**Table of maximum gap near the Fermi level, distance to the site's neighbours, change in volume per atom and substitution energy for bismuth-doped crystals**

Below are 7 bismuth-doped crystals, each with its maximum gap near the Fermi level, distance to the site's neighbours, change in volume per atom and substitution energy as calculated with rev-vdW-DF2 in VASP.

```json
[
  {"crystal": "WSeS", "crystal structure": "P-6m2", "defect": "Bi-doped, cell of 24 atoms", "max. gap near the Fermi level (eV)": 0.5, "mean distance to neighbours (Å)": 2.660, "change in volume (%)": 5.223, "substitution energy (eV)": 5.23},
  {"crystal": "Sn4Se5S3", "crystal structure": "Cm", "defect": "Bi-doped, cell of 24 atoms", "max. gap near the Fermi level (eV)": 0.3, "mean distance to neighbours (Å)": 2.804, "change in volume (%)": 0.864, "substitution energy (eV)": 0.93},
  {"crystal": "WMo3Te5Se3", "crystal structure": "P3m1", "defect": "Bi-doped, cell of 36 atoms", "max. gap near the Fermi level (eV)": 0.3, "mean distance to neighbours (Å)": 2.901, "change in volume (%)": 0.005, "substitution energy (eV)": 1.26},
  {"crystal": "GeSiC2", "crystal structure": "P-6m2", "defect": "Bi-doped, cell of 36 atoms", "max. gap near the Fermi level (eV)": 0.8, "mean distance to neighbours (Å)": 2.158, "change in volume (%)": 6.426, "substitution energy (eV)": 3.42},
  {"crystal": "MoTeSe", "crystal structure": "P6_3mc", "defect": "Bi-doped, cell of 24 atoms", "max. gap near the Fermi level (eV)": 0.6, "mean distance to neighbours (Å)": 2.891, "change in volume (%)": -0.302, "substitution energy (eV)": 1.32},
  {"crystal": "WMo3Te4Se4", "crystal structure": "P3m1", "defect": "Bi-doped, cell of 48 atoms", "max. gap near the Fermi level (eV)": 0.3, "mean distance to neighbours (Å)": 2.888, "change in volume (%)": -0.178, "substitution energy (eV)": 1.29},
  {"crystal": "MnH2O2", "crystal structure": "C2/m", "defect": "Bi-doped, cell of 30 atoms", "max. gap near the Fermi level (eV)": 0.2, "mean distance to neighbours (Å)": 2.502, "change in volume (%)": 7.668, "substitution energy (eV)": 2.07}
]
```

Crystals with a larger change in volume per atom mostly have a smaller distance to the site's neighbours. Bi-doped WMo3Te5Se3 and Bi-doped MoTeSe go against this. Bi-doped WMo3Te5Se3 has the larger change in volume per atom, 0.005 % to -0.302 %, while its distance to the site's neighbours of 2.901 Å is larger than the 2.891 Å of Bi-doped MoTeSe. The distance to the site's neighbours ranges from 2.158 Å for Bi-doped GeSiC2 up to 2.901 Å for Bi-doped WMo3Te5Se3. All defects here are neutral. Their energies assume atoms are exchanged with the pure elements.